Calculations with PBEsol in SIESTA gave the density and mean nearest-neighbour distance listed here for 7 crystals that contain cadmium. The column of mean atomic mass is derived from the formula alone and involves no calculation.

| crystal | mean atomic mass (u) | density (g/cm³) | mean nearest-neighbour distance (Å) |
|---|---|---|---|
| MgCdO2 (P-4m2) | 42.2 | 5.0 | 2.0460 |
| Ca2CdH6 (I4/mmm) | 22.1 | 3.4 | 2.0671 |
| MgCd3O4 (P3m1) | 53.2 | 5.8 | 2.1141 |
| CaCdF4 (R-3m) | 38.1 | 4.8 | 2.3436 |
| Zn3Cd2Te2Se3 (R3m) | 91.3 | 5.5 | 2.5594 |
| ZnCdHg2Te4 (Pmm2) | 136.2 | 6.7 | 2.7526 |
| LaCd4 (I4/mmm) | 117.7 | 8.0 | 2.8973 |

The mean nearest-neighbour distance is largest for LaCd4 (2.8973 Å) and smallest for MgCdO2 (2.0460 Å). Where the mean nearest-neighbour distance is larger, the mean atomic mass is mostly higher too. The tendency does not hold for Ca2CdH6 and MgCdO2. Although the mean nearest-neighbour distance of Ca2CdH6, 2.0671 Å, is larger than that of MgCdO2, 2.0460 Å, its mean atomic mass of 22.1 u is lower than the 42.2 u of MgCdO2.